# Films that contain copper: mean nearest-neighbour distance, work function and surface energy

For 9 films that contain copper, we calculated the mean nearest-neighbour distance, work function and surface energy with PBEsol in VASP, and the results are gathered in the table below.

```
crystal        crystal structure   film  mean nearest-neighbour distance (Å)  work function (eV)  surface energy (J/m²)
CuBi2(101)                I4/mcm  8.8 Å                               2.7263                4.10                    0.4
AlCu(11-20)              WC type  9.7 Å                               2.4812                4.13                    1.3
CuSn(11-20)            NiAs type  6.2 Å                               2.5718                4.42                    1.0
CuAuSn(001)               I4/mmm  6.4 Å                               2.7090                4.46                    0.8
SrCu2As2(101)             I4/mmm  7.7 Å                               2.5191                4.69                    0.8
Al3Ni2Cu(010)               Cmmm  6.1 Å                               2.4586                4.71                    1.7
ZnCu3(110)                  Pmmm  8.4 Å                               2.5265                4.92                    1.4
NiCu3Ru(110)                I4mm  5.3 Å                               2.4601                4.92                    2.3
NiCu(110)                 P4/mmm  8.7 Å                               2.4400                4.97                    2.3
```

Crystals with a larger mean nearest-neighbour distance mostly have a lower surface energy, although this is a tendency rather than a strict rule. An exception appears with CuSn(11-20) and SrCu2As2(101). The surface energy of CuSn(11-20) is higher (1.0 J/m², against 0.8 J/m² for SrCu2As2(101)), even though CuSn(11-20) has the larger mean nearest-neighbour distance (2.5718 Å, against 2.5191 Å). If we separate out the 3 crystals that contain nickel, their surface energy averages 2.1 J/m². For the rest, the average is 0.9 J/m².